We use CP2K 2026.2 to calculate, with PBE, the density and lattice parameter a of 8 crystals with the fcc structure. The table collects the results.

| crystal | density (g/cm³) | a (Å) |
|---|---|---|
| K | 0.85 | 6.72 |
| Al | 2.74 | 4.03 |
| In | 6.88 | 4.80 |
| Ge | 5.97 | 4.32 |
| Mo | 9.96 | 4.00 |
| Mn | 8.36 | 3.52 |
| Sb | 7.18 | 4.83 |
| Bi | 10.70 | 5.06 |

The lattice parameter a ranges from 3.52 Å for Mn to 6.72 Å for K. We see no clear link between the lattice parameter a and the density here. The lattice parameter a hardly separates Al (4.03 Å) from Mo (4.00 Å), but the density does, with 2.74 g/cm³ against 9.96 g/cm³.